**Calculated densities of states near the Fermi level of crystals that contain chromium**

For 8 crystals that contain chromium, densities of states near the Fermi level were calculated with PW91, using FLEUR MaX-R8.1. Before these calculations, each structure was relaxed with PBEsol. Unlike the other columns, mean atomic mass needs no calculation beyond the formula.

\begin{tabular}{lrrr}
\hline
crystal & structure & DOS within 0.2 eV of the Fermi level (states/eV per atom) & mean atomic mass (u) \\
\hline
Cr2FeRuN & P4/mmm & 1.183 & 55 \\
Cr3GaO & Pm-3m & 0.930 & 48 \\
VCr3Si4 & R3 & 0.908 & 40 \\
CrP & Pnma & 0.813 & 41 \\
Cr3Ge & Pm-3n & 0.744 & 57 \\
Nb2Cr2CN & P4mm & 0.407 & 53 \\
LaCrAsO & P4/nmm & 0.349 & 70 \\
CrWB8 & C2/m & 0.110 & 32 \\
\hline
\end{tabular}

Density of states near the Fermi level ranges from 0.110 states/eV per atom for CrWB8 to 1.183 states/eV per atom for Cr2FeRuN. In this table the mean atomic mass and the density of states near the Fermi level show no clear relation.